**Computed mean nearest-neighbour distance, minimum optical phonon frequency and maximum zone-centre phonon frequency without LO shift for crystals that contain lanthanum**

The 14 crystals that contain lanthanum in the table below were treated with MACE-MPA-0 in MACE 0.3.16, and their calculated mean nearest-neighbour distance, minimum optical phonon frequency and maximum zone-centre phonon frequency without LO shift are listed.

| crystal | mean nearest-neighbour distance (Å) | min. optical phonon at Γ (cm⁻¹) | max. phonon at Γ, no LO shift (cm⁻¹) |
|---|---|---|---|
| La6InCdC2 (P4/mmm) | 2.7991 | -118 | 273.70 |
| LaH3 (Fm-3m) | 2.4108 | 386 | 954.92 |
| NaLaTi2O6 (Amm2) | 2.0640 | 44 | 781.96 |
| La2TiBiO6 (P4/mmm) | 2.1752 | -256 | 680.52 |
| La3ScO6 (P3m1) | 2.3193 | -55 | 605.63 |
| Na2La2SeO3 (Imm2) | 2.4413 | 57 | 417.51 |
| La2ScRuO6 (I4/m) | 2.1329 | -125 | 651.70 |
| LaCN (C2/m) | 1.7391 | -149 | 1553.17 |
| La2HfZnO6 (Fm-3m) | 2.1949 | -271 | 805.63 |
| LaLuAl2O6 (R32) | 1.9908 | -110 | 739.24 |
| LaSc2AlO6 (P-3m1) | 2.1029 | -203 | 625.74 |
| Ba2LaTaO6 (R-3) | 2.2069 | 27 | 740.03 |
| La2Cu2Ag (P4/mbm) | 2.8363 | 48 | 159.97 |
| La2TiPtS6 (Fm-3m) | 2.5724 | -165 | 426.62 |

Crystals with a higher maximum zone-centre phonon frequency without LO shift generally have a smaller mean nearest-neighbour distance. LaH3 and LaSc2AlO6 depart from this pattern: with 954.92 cm⁻¹ against 625.74 cm⁻¹, LaH3 has the higher maximum zone-centre phonon frequency without LO shift, yet its mean nearest-neighbour distance of 2.4108 Å is larger than the 2.1029 Å found for LaSc2AlO6. Of the crystals considered, La2Cu2Ag has the largest mean nearest-neighbour distance, at 2.8363 Å, whereas LaCN, at 1.7391 Å, has the smallest.

Negative entries in the table denote imaginary phonon frequencies, which indicate that the structure is not stable in this form.